Calculated values of band gap and effective hole mass are given below for 7 crystals of space group Pmc2_1. All calculations used r2SCAN+D3(BJ) and were run in VASP.

```
crystal,band gap (eV),hole mass (mₑ)
SbAs3Se6,0.606,0.62
Bi2SeSCl2,2.151,2.04
B2PN,1.191,0.30
W2TeS3,0.989,0.83
Sb4Se3S3,1.138,0.83
Al2PN,1.014,0.44
W2Se3S,1.084,0.78
```

For band gap, the extremes are Bi2SeSCl2 at 2.151 eV and SbAs3Se6 at 0.606 eV, the former being the largest and the latter the smallest in the table. The effective hole mass shows no clear dependence on the band gap in these results. Splitting the table, the 4 crystals that contain sulfur give a mean band gap of 1.341 eV and the others 0.937 eV.